# Table of mean nearest-neighbour distance, longitudinal speed of sound, Poisson's ratio and transverse speed of sound for crystals that contain ruthenium

The table lists the mean nearest-neighbour distance, longitudinal speed of sound, Poisson's ratio and transverse speed of sound of 13 crystals that contain ruthenium, calculated with PBEsol in the unnamed code.

| crystal | mean nearest-neighbour distance (Å) | longitudinal speed of sound (km/s) | Poisson's ratio | transverse speed of sound (km/s) |
|---|---|---|---|---|
| Ta3GaRu2 (P4/mmm) | 2.73 | 4.644 | 0.3395 | 2.29 |
| PtRu5 (P-6m2) | 2.61 | 6.274 | 0.2811 | 3.46 |
| TiCu4Ru (F-43m) | 2.49 | 5.432 | 0.3718 | 2.45 |
| NbRu3Si2 (P4/mmm) | 2.53 | 6.550 | 0.3342 | 3.27 |
| CaRu2O6 (P-31m) | 1.98 | 5.660 | 0.3173 | 2.93 |
| TiRuWC (P-6m2) | 2.24 | 6.071 | 0.3245 | 3.09 |
| Al4RuOs (Pmc2_1) | 2.57 | 6.116 | 0.2949 | 3.30 |
| ThRu2Si2 (I4/mmm) | 2.54 | 5.618 | 0.2806 | 3.10 |
| Ti2RuMo (Heusler) | 2.67 | 6.077 | 0.3437 | 2.97 |
| Ca2LaRuO6 (R-3) | 2.07 | 6.359 | 0.3080 | 3.35 |
| Ti2AlRu (P4/mmm) | 2.66 | 6.101 | 0.3496 | 2.93 |
| Rh2Ru (Immm) | 2.64 | 6.764 | 0.2391 | 3.96 |
| CuRuMo2 (Cmmm) | 2.66 | 6.251 | 0.3167 | 3.24 |

The mean nearest-neighbour distance ranges from 1.98 Å for CaRu2O6 to 2.73 Å for Ta3GaRu2. No clear relation between Poisson's ratio and mean nearest-neighbour distance emerges from the table. Nearly equal in Poisson's ratio (0.3173 and 0.3167), CaRu2O6 and CuRuMo2 differ clearly in mean nearest-neighbour distance (1.98 Å and 2.66 Å).